**Calculated volume per atom and density of crystals of space group P6/mmm that contain selenium**

For 13 crystals of space group P6/mmm that contain selenium, the table shows volume per atom and density. These are results of PBE calculations run in the unnamed code.

| crystal | volume per atom (Å³) | density (g/cm³) |
|---|---|---|
| Zn2CdSe3 | 32.55 | 4.08 |
| Cs2BeSe2 | 38.09 | 3.77 |
| Mg3Se4 | 51.79 | 1.78 |
| PtSe2 | 18.64 | 10.48 |
| BeSe2 | 25.67 | 3.60 |
| Zr2Pd2Se | 27.34 | 5.76 |
| Be3Se2 | 32.11 | 1.91 |
| SnSe5 | 26.05 | 5.46 |
| MgCd3Se4 | 23.39 | 6.01 |
| Zr3SeS2 | 30.71 | 3.76 |
| BiSb2Se | 28.95 | 7.62 |
| MgSe5 | 34.73 | 3.34 |
| Hf2SeS3 | 32.83 | 4.49 |

A higher density tends to go with a smaller volume per atom, though not in every case. Not every pair follows the tendency. Cs2BeSe2 has a higher density than Be3Se2 (3.77 g/cm³ and 1.91 g/cm³), but its volume per atom is larger (38.09 Å³ and 32.11 Å³). The atoms of Cs2BeSe2 take up more room than those of Be3Se2, yet Cs2BeSe2 is denser. The reason is mass. Its atoms average 86.6 u, against 37.0 u for Be3Se2, and density is mean atomic mass divided by volume per atom. The volume per atom ranges from 18.64 Å³ for PtSe2 to 51.79 Å³ for Mg3Se4.